For 6 crystals of space group Pm that contain lead I have computed the shear modulus and lattice parameter a with GFN1-xTB, using tblite. The results are collected in the table below.

| crystal | shear modulus (GPa) | a (Å) |
|---|---|---|
| SiGe4Sn2Pb | 21.76 | 7.05 |
| Ge6SnPb | 23.91 | 7.35 |
| Si5Sn2Pb | 27.35 | 5.99 |
| Si2PbN4 | 56.92 | 7.62 |
| Si5PbN8 | 62.61 | 8.01 |
| Si4GePbN8 | 63.37 | 8.25 |

I find that shear modulus and lattice parameter a tend to rise together: where the shear modulus is higher, the lattice parameter a is usually larger as well. Consider Si5Sn2Pb and SiGe4Sn2Pb. The shear modulus is 27.35 GPa for Si5Sn2Pb and 21.76 GPa for SiGe4Sn2Pb, so Si5Sn2Pb has the higher shear modulus. Its lattice parameter a, however, is smaller: 5.99 Å, as against 7.05 Å. Of the crystals in the table, Si4GePbN8 has the largest lattice parameter a, 8.25 Å, and Si5Sn2Pb the smallest, 5.99 Å. The 3 crystals that contain tin have a mean lattice parameter a of 6.80 Å, the others one of 7.96 Å.